**On the transverse speed of sound and longitudinal speed of sound of crystals with the bcc structure**

Each of the 8 crystals with the bcc structure in the table has been treated with r2SCAN in the unnamed plane-wave code, and the transverse speed of sound and longitudinal speed of sound given there are the results of these calculations.

```
crystal,transverse speed of sound (km/s),longitudinal speed of sound (km/s)
Cr,4.297,7.826
Mo,3.515,6.579
V,2.162,6.052
Fe,2.941,5.835
W,2.871,5.275
Ta,2.041,4.213
Sb,1.778,3.572
Ba,1.314,2.174
```

The longitudinal speed of sound ranges from 2.174 km/s for Ba to 7.826 km/s for Cr. A higher transverse speed of sound generally goes along with a higher longitudinal speed of sound in this table. The tendency is not without exceptions. Thus Fe has a higher transverse speed of sound than V (2.941 km/s against 2.162 km/s), yet its longitudinal speed of sound is lower: 5.835 km/s compared with 6.052 km/s.